Calculations with rVV10 in VASP provided the band gap and density of 7 crystals of three elements, which are presented in the following table.

| crystal | structure | band gap (eV) | density (g/cm³) |
|---|---|---|---|
| LiAlS2 | I-42d | 3.492 | 2.0 |
| Ge3I5Br | P3m1 | 1.637 | 4.8 |
| Sn2SeS | Pmc2_1 | 0.686 | 5.2 |
| Pb2TeSe | Pmc2_1 | 0.460 | 7.7 |
| Ni2PtSi6 | P-3m1 | 0.000 | 6.0 |
| ZnGaN2 | P-4m2 | 0.000 | 5.6 |
| Ga2Ge2Te5 | P-3m1 | 0.000 | 5.9 |

The data suggest an inverse tendency: where the band gap is larger, the density is usually lower. Pb2TeSe and ZnGaN2 go against this tendency. Pb2TeSe has the larger band gap of the two (0.460 eV against 0.000 eV). Yet its density is higher: 7.7 g/cm³ against 5.6 g/cm³.